**Table of volume per atom, formation energy and density for crystals of space group P6_3/mcm**

The volume per atom, formation energy and density given here for 18 crystals of space group P6_3/mcm are results of PBE calculations run in VASP. Unlike the other columns, the mean atomic mass is not calculated but taken from the formula.

```
crystal    volume per atom (Å³)  mean atomic mass (u)  formation energy (eV/atom)  density (g/cm³)
Nb5C6                      12.0                 48.78                       -0.16            6.742
Ta5C6                      12.0                 88.80                       -0.22           12.309
Mo5Si3                     14.6                 70.50                       -0.31            8.012
Ru5Si3                     13.4                 73.70                       -0.40            9.107
Zr5Bi3Sb                   23.6                133.87                       -0.43            9.403
Ba6GaN5                    25.1                 80.31                       -0.46            5.304
Li2CS3                     16.2                 20.35                       -0.52            2.081
V5Si3                      13.3                 42.37                       -0.54            5.307
Zr5Bi3As                   22.7                128.66                       -0.57            9.403
Sr6GaN5                    21.3                 55.46                       -0.59            4.317
Nb5Si3                     16.3                 68.60                       -0.60            6.975
Zr5Bi3P                    22.5                123.78                       -0.64            9.141
Nb5P6                      17.0                 59.12                       -0.70            5.785
La5Sn3                     34.5                131.33                       -0.70            6.325
Ti5Si3                     15.5                 40.45                       -0.77            4.341
Zr3Ti2Si3                  17.6                 56.71                       -0.86            5.357
Ta3SnS6                    21.5                 85.39                       -1.02            6.604
Ta5N6                      11.2                 89.89                       -1.13           13.327
```

Nb5C6 has the highest formation energy in the set, -0.16 eV/atom, while Ta5N6 has the lowest formation energy, -1.13 eV/atom. Sorting by the formation energy gives no clear order in the volume per atom.

In the series Zr5Bi3P -0.64 eV/atom, Zr5Bi3As -0.57 eV/atom, Zr5Bi3Sb -0.43 eV/atom, the formation energy rises at each step down the group. The 3 crystals that contain carbon have a mean formation energy of -0.30 eV/atom. The others have a mean formation energy of -0.65 eV/atom.